Calculations with PBEsol in VASP 6.6.1 give the Fermi velocity and formation energy of the 12 crystals of space group R-3m listed below.

| crystal | mean Fermi velocity (×10⁵ m/s) | formation energy (eV/atom) |
|---|---|---|
| LuNbO2 | 6.122 | -2.2963 |
| Ti2N | 3.083 | -1.4106 |
| Ce2AsN | 0.997 | -1.3503 |
| GdLuTe2 | 3.204 | -1.3176 |
| NiHgO2 | 3.076 | -0.6440 |
| MgZnTe2 | 4.468 | -0.4511 |
| AlNi | 6.471 | -0.4202 |
| Nb3Al | 4.461 | -0.1347 |
| NiCuTe2 | 6.488 | -0.0654 |
| Nb3W | 5.714 | -0.0273 |
| NiAu | 2.895 | 0.1704 |
| MgTi | 2.756 | 0.2022 |

The formation energy does not follow the Fermi velocity in any clear way within this set.